Maximum zone-centre phonon frequency without LO shift, mean nearest-neighbour distance, bulk modulus and shear modulus for crystals of space group P-4m2

Listed below are 12 crystals of space group P-4m2. For each, the maximum zone-centre phonon frequency without LO shift, mean nearest-neighbour distance, bulk modulus and shear modulus were calculated with SevenNet-0, using SevenNet 0.13.0.

```
crystal     max. phonon at Γ, no LO shift (cm⁻¹)  mean nearest-neighbour distance (Å)  bulk modulus (GPa)  shear modulus (GPa)
Th2BiPTe2                                    187                                3.170                  71                21.41
Na2CdFeAs2                                   175                                2.793                  24                10.29
LuTaSe4                                      225                                2.751                  77                18.15
FeNi3Pd3Pt                                   211                                2.635                 189                30.45
Co3Rh3WMo                                    206                                2.629                 224                44.33
Cd2SeS                                       231                                2.610                  47                14.00
CuPTe2                                       251                                2.601                  39                 5.91
Al2WMo5                                      305                                2.559                 247                92.07
Al2RuMo5                                     296                                2.542                 241                75.85
Fe2Co3Ni3                                    249                                2.497                 164                48.45
Ga2AsP                                       315                                2.416                  68                29.72
KMnCuN2                                      450                                2.100                  65                17.15
```

Among these crystals, the mean nearest-neighbour distance is largest for Th2BiPTe2 (3.170 Å). It is smallest for KMnCuN2 (2.100 Å). As a rule, a higher maximum zone-centre phonon frequency without LO shift comes with a smaller mean nearest-neighbour distance. The trend is clear but not strict. Against the trend, the mean nearest-neighbour distance of LuTaSe4 is larger than that of Co3Rh3WMo, at 2.751 Å against 2.629 Å. This holds although the maximum zone-centre phonon frequency without LO shift of LuTaSe4 is higher, at 225 cm⁻¹ against 206 cm⁻¹.